Crystals of space group I4/mmm and their volume per atom and net spin moment per atom

For 11 crystals of space group I4/mmm, the table gives the volume per atom and net spin moment per atom. The calculations used PBE as implemented in GPAW 26.7.0.

```
crystal,volume per atom (Å³),net moment per atom (μB)
Ni2PdPt,13.314,0.547
CoCu2,11.688,0.544
VFe2Sn,13.651,0.000
Co2PdPt,13.432,1.137
Mn,11.526,0.000
Sr2CrO4,13.199,0.286
Co2Cu,11.345,1.056
Co2Pd,12.538,1.252
LaMn2Si2,17.141,0.710
AlFe2W,12.723,0.000
LaCo2P2,16.093,0.192
```

In this set, the volume per atom does not follow the net spin moment per atom in any clear way. At 17.141 Å³, the volume per atom of LaMn2Si2 is the largest in the set. The volume per atom of Co2Cu is the smallest, at 11.345 Å³.